# Results for point defects in crystals that contain selenium: gap between filled and empty levels, outward shift of the neighbours and maximum shift of a host atom

You'll find 13 point defects in crystals that contain selenium listed below together with their gap between filled and empty levels, outward shift of the neighbours and maximum shift of a host atom, each calculated with rev-vdW-DF2 using VASP 6.6.1.

```
crystal	crystal structure	defect	gap between filled and empty levels (eV)	mean outward shift of neighbours (Å)	max. shift of a host atom (Å)
WMoTe3Se	P3m1	Mo-on-W antisite, cell of 24 atoms	0.6	-0.001	0.01
W2Se3S	Pmn2_1	Se vacancy (site 2 of 3), cell of 23 atoms	0.6	-0.083	0.14
WMo3Se7S	P3m1	S-on-Se antisite (site 2 of 7), cell of 36 atoms	0.6	-0.037	0.04
HfPtSe2S2	Pm	Pt-on-S antisite (next to 1 Hf and 2 Pt), cell of 24 atoms	0.5	-0.075	0.23
W2Te3Se	P3m1	Te vacancy (site 3 of 3), cell of 23 atoms	0.3	-0.189	0.24
Hf2Se3S	P3m1	Se-on-S antisite, cell of 24 atoms	0.3	0.029	0.03
GeSnSeS	Pm	S vacancy (next to 3 Ge), cell of 31 atoms	0.1	-0.287	0.55
W3MoTeSe7	P3m1	Se vacancy (site 6 of 7), cell of 35 atoms	0.1	-0.006	0.07
MoTeSe	P6_3mc	Se vacancy, cell of 23 atoms	0.1	-0.046	0.06
Ga2TeSe	P6_3mc	Se vacancy, cell of 31 atoms	0.1	-0.094	0.52
Ge2TeSe	R3m	Ge-on-Se antisite, cell of 28 atoms	0.0	-0.077	0.12
MoSeS	P-6m2	Mo vacancy (next to 6 Se), cell of 23 atoms	0.0	-0.080	0.08
WSeS	Pm	W vacancy (next to 2 S and 4 Se), cell of 23 atoms	0.0	-0.017	0.52
```

There is a general tendency for the outward shift of the neighbours to be smaller where the maximum shift of a host atom is larger. The W vacancy in WSeS goes against this: its maximum shift of a host atom is larger than that of the Mo vacancy in MoSeS (0.52 Å against 0.08 Å), yet its outward shift of the neighbours is larger (-0.017 Å against -0.080 Å). Of all the crystals here, the Se-on-S antisite in Hf2Se3S has the largest outward shift of the neighbours (0.029 Å) and the S vacancy in GeSnSeS the smallest (-0.287 Å).